Lattice parameter a and density in a set of crystals of space group Pa-3 that contain oxygen

We calculated the lattice parameter a and density of 9 crystals of space group Pa-3 that contain oxygen with PBEsol, using GPAW. The table shows the results. The mean atomic mass in the table is not a calculated result but follows directly from the formula.

```
crystal	mean atomic mass (u)	a (Å)	density (g/cm³)
IrO2	74.74	4.86	12.99
WO2	71.95	4.95	11.79
MgO2	18.77	4.85	3.29
PbO2	79.73	5.36	10.31
RuO2	44.36	4.81	7.93
SnO2	50.24	5.10	7.53
GeO2	34.88	4.72	6.62
CdO2	48.14	5.29	6.46
TiO2	26.62	4.85	4.64
```

- Among these crystals, the lattice parameter a is largest for PbO2 (5.36 Å) and smallest for GeO2 (4.72 Å).
- As a tendency, the lattice parameter a increases with the mean atomic mass, so crystals with a higher mean atomic mass mostly show a larger lattice parameter a.
- An exception is IrO2, whose mean atomic mass of 74.74 u is higher than that of CdO2 (48.14 u), while its lattice parameter a, 4.86 Å, is smaller than that of CdO2, 5.29 Å.
- For GeO2 4.72 Å, SnO2 5.10 Å, PbO2 5.36 Å, one element goes down its group from crystal to crystal, and each step raises the lattice parameter a.